## A comparison of work function and density of states near the Fermi level across films with (100) faces

The following table lists 7 films with (100) faces together with their work function and density of states near the Fermi level, values that were obtained from WC calculations carried out in SIESTA. The calculations start from crystal structures that had already been relaxed with PBEsol.

\begin{tabular}{lrrrr}
\hline
crystal & crystal structure & film & work function (eV) & DOS within 0.2 eV of the Fermi level (states/eV per atom) \\
\hline
HfNiSi2(100) & Pmn2\_1 & 3.8 Å & 4.274 & 0.416 \\
Sn3Pb2Sb5(100) & – & 15 Å, Pb at the surface & 3.972 & 0.440 \\
TiWO4(100) & I-4m2 & 5.8 Å & 3.990 & 0.451 \\
CuAuSn8(100) & C222 & 12.9 Å & 4.107 & 0.469 \\
TiRuO4(100) & Cmmm & 9.7 Å & 5.794 & 0.768 \\
Co2C(100) & Pnnm & 8.6 Å & 4.389 & 0.963 \\
ZrTa2(100) & I4/mmm & 6.7 Å & 3.131 & 1.447 \\
\hline
\end{tabular}

The work function offers little guidance as to the density of states near the Fermi level here, since the two show no clear connection across the table. Within this set, ZrTa2(100) has the highest density of states near the Fermi level, at 1.447 states/eV per atom, whereas HfNiSi2(100) has the lowest density of states near the Fermi level, at 0.416 states/eV per atom.